## Debye temperature and mean nearest-neighbour distance of crystals of space group C2/m

Below are Debye temperature and mean nearest-neighbour distance for 16 crystals of space group C2/m. These are calculated values, obtained with PET-OMat-S in UPET 0.3.1. Whether every crystal here can be made is not shown by these calculations. Some are known only on paper.

```
crystal      elastic Debye temperature (K)  mean nearest-neighbour distance (Å)
YS2                                  328.0                                2.516
Hf4CN3                               486.0                                2.267
W5Mo3N8                              597.5                                2.174
Sc5In2N7                             670.9                                2.242
HgPdPtTe3                            157.2                                2.703
Hf2TiMoC4                            620.9                                2.220
Ti4CrWN6                             618.2                                2.091
LiTl2Bi3Se6                          159.9                                2.979
TaNb2W3                              275.9                                2.766
ZrHf3Ti2N6                           557.1                                2.206
Na2LiBi3S6                           244.1                                2.838
Ta5WC6                               519.4                                2.224
Ni3RuSi8                             400.3                                2.361
HfTiC2                               608.7                                2.218
Nb4C3N2                              548.1                                2.103
Na2In3AgS6                           267.7                                2.701
```

Crystals with a larger mean nearest-neighbour distance mostly have a lower Debye temperature. Compare Sc5In2N7 with Nb4C3N2. The mean nearest-neighbour distance is 2.242 Å for Sc5In2N7 and 2.103 Å for Nb4C3N2. The Debye temperature is 670.9 K for Sc5In2N7 and 548.1 K for Nb4C3N2, so Sc5In2N7 has the higher Debye temperature despite its larger mean nearest-neighbour distance.

The highest Debye temperature is found for Sc5In2N7, with 670.9 K. The lowest is found for HgPdPtTe3, with 157.2 K. The mean Debye temperature is 579.6 K for crystals that contain nitrogen, of which there are 6. For the rest it is 358.2 K.